Results for crystals of space group Imma: effective electron mass and mean nearest-neighbour distance

The following table lists 9 crystals of space group Imma together with their effective electron mass and mean nearest-neighbour distance, values that were obtained from PBEsol calculations carried out in GPAW. The column of mean atomic masses stands apart from the rest, as these values follow from the formula rather than from the calculations.

```
crystal    electron mass (mₑ)  mean atomic mass (u)  mean nearest-neighbour distance (Å)
ZnCdSiO4                 0.25                    39                                1.892
CsPbIBr2                 0.20                   125                                3.229
K2Mg2SbAs                0.14                    54                                3.007
MgZnSnO4                 0.22                    39                                2.006
LaVN2F2                  1.74                    43                                1.879
TiHgO3                   0.41                    59                                2.015
ZnCdSnO4                 0.18                    51                                2.033
HfSnS4                   0.26                    71                                2.543
CaTa2SnO7                0.80                    58                                2.060
```

As a rough tendency, rather than a strict rule, the mean atomic mass is higher for those crystals whose mean nearest-neighbour distance is larger. K2Mg2SbAs runs against this tendency: its mean nearest-neighbour distance of 3.007 Å is larger than that of TiHgO3 (2.015 Å), yet its mean atomic mass, 54 u, is lower than the 59 u found for TiHgO3. Of all the crystals listed, CsPbIBr2 shows the largest mean nearest-neighbour distance (3.229 Å), while the smallest mean nearest-neighbour distance belongs to LaVN2F2 (1.879 Å).